Crystals of space group Fd-3m that contain zinc: density and lattice parameter a from calculations

What you see in the table are the density and lattice parameter a of 6 crystals of space group Fd-3m that contain zinc, calculated with r2SCAN using VASP. Keep in mind that the mean atomic mass comes from the formula, not from the calculations.

| crystal | density (g/cm³) | mean atomic mass (u) | a (Å) |
|---|---|---|---|
| MgZnO2 | 5.3 | 30.42 | 8.474 |
| LiZn | 4.2 | 36.16 | 6.103 |
| ZnAl | 4.9 | 46.18 | 6.323 |
| ZnCu | 8.5 | 64.46 | 5.852 |
| ZnAg | 9.1 | 86.62 | 6.318 |
| ZnCd | 8.0 | 88.89 | 6.671 |

If you scan the lattice parameter a column, the top value belongs to MgZnO2 with 8.474 Å and the bottom value to ZnCu with 5.852 Å. The lattice parameter a and the mean atomic mass seem unrelated for these crystals, at least in any way the table makes clear. Take ZnAl and ZnAg, with lattice parameter a values of 6.323 Å and 6.318 Å. Those are nearly the same, but the mean atomic mass comes out as 46.18 u for ZnAl and 86.62 u for ZnAg.